Crystals that contain tellurium, calculated density of states near the Fermi level and Fermi velocity

This record gives calculated density of states near the Fermi level and Fermi velocity for 8 crystals that contain tellurium. The calculations were run in FLEUR with WC. The crystal structures had been relaxed with rev-vdW-DF2 beforehand. The mean atomic mass listed was obtained from the formula of each crystal.

```
crystal	structure	DOS within 0.2 eV of the Fermi level (states/eV per atom)	mean Fermi velocity (×10⁵ m/s)	mean atomic mass (u)
TiTeSe	P3m1	0.4	3.576	84.8
PdTeSe	P3m1	0.5	5.810	104.3
NiTe2	CdI2 type	0.6	5.883	104.6
CoTe2	CdI2 type	0.5	5.702	104.7
PdTe2	CdI2 type	0.5	6.895	120.5
HfTeSe	P3m1	0.2	3.973	128.4
PtTeSe	P3m1	0.3	5.087	133.9
PtTe2	CdI2 type	0.4	5.748	150.1
```

Of all entries, PdTe2 had the highest Fermi velocity (6.895 ×10⁵ m/s) and TiTeSe the lowest (3.576 ×10⁵ m/s). Crystals with a higher density of states near the Fermi level generally had a higher Fermi velocity as well. TiTeSe and PtTeSe went against this trend. TiTeSe had the higher density of states near the Fermi level of the two (0.4 states/eV per atom against 0.3 states/eV per atom), yet its Fermi velocity was lower: 3.576 ×10⁵ m/s against 5.087 ×10⁵ m/s.